### Table of band gap on the k-point mesh, maximum atomic spin moment and volume per atom: crystals of four elements

For 8 crystals of four elements, VASP 6.6.1 calculations at the PBE+U level give the band gap on the k-point mesh, maximum atomic spin moment and volume per atom shown below. Gaps under 0.1 eV are given as zero. The mean atomic mass is derived from the formula alone.

| crystal | gap on the k-point mesh (eV) | max. spin moment of an atom (μB) | mean atomic mass (u) | volume per atom (Å³) |
|---|---|---|---|---|
| Ba2Ni3AgO6 (Fmmm) | 0.00 | 1.7 | 54.55 | 14.97 |
| Cr2AuBiO6 (R3) | 0.29 | 2.9 | 60.59 | 12.15 |
| Ca2FeMoO6 (P2_1/c) | 1.76 | 3.7 | 32.79 | 12.07 |
| Ca4Fe7Ni2O17 (P1) | 0.00 | 4.2 | 31.35 | 11.93 |
| Na2CrFeO4 (Imma) | 2.37 | 4.3 | 27.23 | 10.68 |
| MnFe3Co2O8 (R-3m) | 0.00 | 4.3 | 33.45 | 11.05 |
| BaMn2Al2O6 (I-42m) | 1.01 | 4.6 | 36.11 | 17.23 |
| Gd2Al2Pt6P (Amm2) | 0.00 | 6.9 | 142.72 | 17.87 |

The volume per atom does not follow the maximum atomic spin moment in any clear way.